Computed values for crystals that contain selenium: band gap, mean nearest-neighbour distance and density

For 19 crystals that contain selenium we have calculated the band gap, mean nearest-neighbour distance and density with MS0, using VASP, and the results are collected in the following table. The mean atomic mass in the table is not a result of the calculations. It follows directly from the formula.

| crystal | structure | band gap (eV) | mean nearest-neighbour distance (Å) | mean atomic mass (u) | density (g/cm³) |
|---|---|---|---|---|---|
| NaBeAgSnSe4 | I-4 | 0.59 | 2.42 | 71.8 | 4.719 |
| HgSe | zinc blende | 0.00 | 2.67 | 139.8 | 7.950 |
| HfTiSe4 | P2_1 | 0.47 | 2.59 | 90.4 | 6.751 |
| Na2ZnSnSe3S | Cm | 0.83 | 2.56 | 62.4 | 4.100 |
| As2SeO2 | I4/mmm | 0.00 | 2.29 | 52.2 | 6.112 |
| InCd2AuSe4 | I-42m | 0.00 | 2.61 | 106.6 | 6.292 |
| TiSe2 | P2_1/c | 0.34 | 2.55 | 68.6 | 5.396 |
| InCd2AgSe4 | I-42m | 0.54 | 2.63 | 95.4 | 5.557 |
| InSe | I4/mmm | 0.00 | 2.65 | 96.9 | 6.434 |
| Na2MgSnSe3S | Cm | 1.60 | 2.55 | 57.2 | 3.301 |
| Zn4Se3S | P-43m | 1.94 | 2.40 | 66.3 | 5.000 |
| WMoSe6 | P4/n | 0.80 | 2.34 | 94.2 | 5.113 |
| Al2AgAsSe2 | I-4m2 | 1.44 | 2.47 | 65.8 | 4.526 |
| GaSe | I4/mmm | 0.00 | 2.46 | 74.3 | 6.048 |
| Cd4Se3S | P-43m | 1.09 | 2.60 | 89.8 | 5.311 |
| Y2Se3 | P-3m1 | 1.73 | 2.86 | 82.9 | 5.081 |
| NaInCd2Se4 | I-42m | 1.41 | 2.64 | 84.8 | 4.723 |
| AlAgSe2 | I-42d | 1.74 | 2.46 | 73.2 | 4.951 |
| Bi2SeO2 | I4/mmm | 0.65 | 2.52 | 105.8 | 9.460 |

Taking the 4 crystals that contain sulfur on their own, we find a mean band gap of 1.36 eV. For the remaining crystals the mean is 0.65 eV. A larger band gap mostly goes together with a lower density in this table, although some crystals depart from this. One departure from the rule is found in Bi2SeO2, whose band gap of 0.65 eV is larger than the 0.00 eV of GaSe, while its density of 9.460 g/cm³ is higher than the 6.048 g/cm³ of GaSe.